Below are the band gap and elastic constant C44 of 8 crystals with the half-Heusler structure. None of these values is measured: each was calculated with PBE, using SIESTA.

```
crystal,band gap (eV),C44 (GPa)
HfNF,3.83,59.1
NbNiSi,0.00,79.7
ZrNiSn,0.54,67.6
HfPtGe,1.10,77.1
LiAgSe,0.34,15.9
ZrPtGe,1.19,76.7
NbCoPb,0.96,46.4
PtMoSi,0.00,11.6
```

Knowing the elastic constant C44 of a crystal in this table tells us little about its band gap.